# Point defects in crystals that contain nitrogen compared by distance to the site's neighbours and change in volume per atom

Each row of the table is one of 13 point defects in crystals that contain nitrogen, and the columns give the distance to the site's neighbours and change in volume per atom. These values were obtained by calculation with SevenNet-l3i5 in SevenNet 0.13.0.

| crystal | crystal structure | defect | mean distance to neighbours (Å) | change in volume (%) |
|---|---|---|---|---|
| GaAlN2 | Cm | B-doped, cell of 32 atoms | 1.694 | -3.55 |
| ZnSiN2 | P3m1 | Al-doped, +1.2% biaxial strain in the (0001) plane, cell of 36 atoms | 1.817 | 0.14 |
| MgGeN2 | P3m1 | 25% Ga, +1.6% biaxial strain in the (0001) plane | 1.875 | -0.07 |
| Cu3NF3 | Pm-3m | C-doped, cell of 28 atoms | 2.061 | -0.45 |
| Ti6CN5 | P2/m | 16.7% V | 2.099 | -1.66 |
| InAlN2 | Cm | O-doped, cell of 36 atoms | 2.100 | 0.23 |
| Zr3N4 | Fd-3m | C-doped, cell of 28 atoms | 2.231 | 0.54 |
| Sc5InN6 | P-3m1 | C-doped, cell of 36 atoms | 2.287 | 0.65 |
| HfNb5N6 | P-6m2 | 5.56% O | 2.311 | 0.18 |
| Na3N | P6/mmm | C-doped, cell of 32 atoms | 2.565 | 2.05 |
| ScInN2 | P2/m | 8.33% Se | 2.570 | 6.30 |
| Hf3N4 | I-43d | Ba-doped, cell of 28 atoms | 2.710 | 12.72 |
| GaN | wurtzite | 25% Cl | 2.870 | 22.22 |

Of all the crystals listed, GaN with 25% Cl has the largest change in volume per atom and B-doped GaAlN2 the smallest change in volume per atom, with 22.22 % and -3.55 %. There is a tendency here, though not a strict law. A larger distance to the site's neighbours generally goes with a larger change in volume per atom. The trend breaks for Ti6CN5 with 16.7% V and Al-doped ZnSiN2: Ti6CN5 with 16.7% V has a larger distance to the site's neighbours (2.099 Å, against 1.817 Å for Al-doped ZnSiN2), but the change in volume per atom of Ti6CN5 with 16.7% V is smaller, at -1.66 % against 0.14 %.